Results for point defects in crystals that contain gallium: distance to the site's neighbours, change in volume per atom and density of states near the Fermi level

Each row of the table is one of 7 point defects in crystals that contain gallium. The columns give the distance to the site's neighbours, change in volume per atom and density of states near the Fermi level. All entries were obtained with r2SCAN in the unnamed code.

```
crystal,crystal structure,defect,mean distance to neighbours (Å),change in volume (%),DOS within 0.4 eV of the Fermi level (states/eV per atom)
Al2GaCo3,P4/mmm,"Hg-doped, cell of 24 atoms",2.5646,2.79,0.5
GaBSb2,P3m1,"Zn-doped, cell of 72 atoms",2.5768,0.95,0.1
Ga7Sb6As,R3m,5.56% Se,2.6242,-0.07,0.1
Ca3Ga8,Immm,"Pb-doped, cell of 33 atoms",2.6492,1.92,0.3
Li2Ga4PtRh,R-3m,"14.3% Pd, +2% biaxial strain in the (0001) plane",2.7047,0.03,0.3
Zr2Ga,I4/mcm,12.5% Ge,2.8423,-0.20,0.9
Ba2MgGa7,P-4m2,10% La,3.4786,-0.94,0.3
```

The distance to the site's neighbours ranges from 2.5646 Å for Hg-doped Al2GaCo3 to 3.4786 Å for Ba2MgGa7 with 10% La. Where the change in volume per atom is larger, the distance to the site's neighbours is mostly smaller. Pb-doped Ca3Ga8 does not fit this pattern when set beside Zn-doped GaBSb2. Its change in volume per atom is larger, 1.92 % against 0.95 %. Its distance to the site's neighbours is larger, 2.6492 Å against 2.5768 Å.